### Volume per atom and effective electron mass of crystals of space group Pm: calculated values

This table contains 9 crystals of space group Pm. For each, the volume per atom and effective electron mass were calculated with rev-vdW-DF2 in VASP.

| crystal | volume per atom (Å³) | electron mass (mₑ) |
|---|---|---|
| Sb5As3Se12 | 26.387 | 0.3 |
| WMo3Te3Se3S2 | 21.667 | 0.6 |
| Sn4SeS3 | 25.393 | 0.2 |
| Ge2SeS | 22.069 | 0.3 |
| Sn2Pb2Se3S | 27.888 | 0.2 |
| Hg4SeS3 | 25.479 | 0.4 |
| Sb3As5Se12 | 25.630 | 0.3 |
| Mo4Te4SeS3 | 22.048 | 0.6 |
| Ge2Bi3SbTe8 | 32.208 | 0.1 |

Crystals with a larger volume per atom tend to have a smaller effective electron mass. Sb5As3Se12 and Sn4SeS3 depart from this tendency. The volume per atom of Sb5As3Se12 is larger (26.387 Å³ against 25.393 Å³), but its effective electron mass is larger (0.3 mₑ against 0.2 mₑ). The volume per atom of Ge2SeS, 22.069 Å³, is close to that of Mo4Te4SeS3, 22.048 Å³. Their effective electron masses differ clearly: 0.3 mₑ against 0.6 mₑ.